# Crystals of space group P2_1/c that contain oxygen: mean nearest-neighbour distance, density and formation energy

Calculated mean nearest-neighbour distance, density and formation energy of 11 crystals of space group P2_1/c that contain oxygen (MACE-MPA-0, MACE). The mean atomic mass requires no calculation, only the formula.

```
crystal    mean nearest-neighbour distance (Å)  density (g/cm³)  mean atomic mass (u)  formation energy (eV/atom)
CaBiO3                                  2.2069             6.64                    59                       −2.01
La2ScInO6                               2.1776             6.35                    53                       −3.19
CaLa2SnO6                               2.1766             6.05                    53                       −3.03
La2ScGaO6                               2.1086             6.32                    49                       −3.27
LiLa2TaO6                               2.1017             7.01                    56                       −3.30
La2ScAlO6                               2.0494             6.02                    45                       −3.56
LaTaO4                                  2.0425             7.61                    64                       −3.44
GeTe2O6                                 1.9125             4.89                    47                       −1.41
TiTe2O6                                 1.9106             4.37                    44                       −1.86
Zn3N2O8                                 1.5402             4.30                    27                       −0.68
CaCdC2O6                                1.5035             3.57                    27                       −1.97
```

Mean atomic mass and density tend to rise together. CaBiO3 is an exception: its mean atomic mass is higher than that of LiLa2TaO6 (59 u against 56 u), yet its density is lower (6.64 g/cm³ against 7.01 g/cm³). More room per atom makes CaBiO3 less dense than LiLa2TaO6, although its atoms are heavier. The volumes per atom are 14.85 Å³ and 13.31 Å³.

Whether all of these crystals can be made does not follow from the calculations. Some are known only on paper.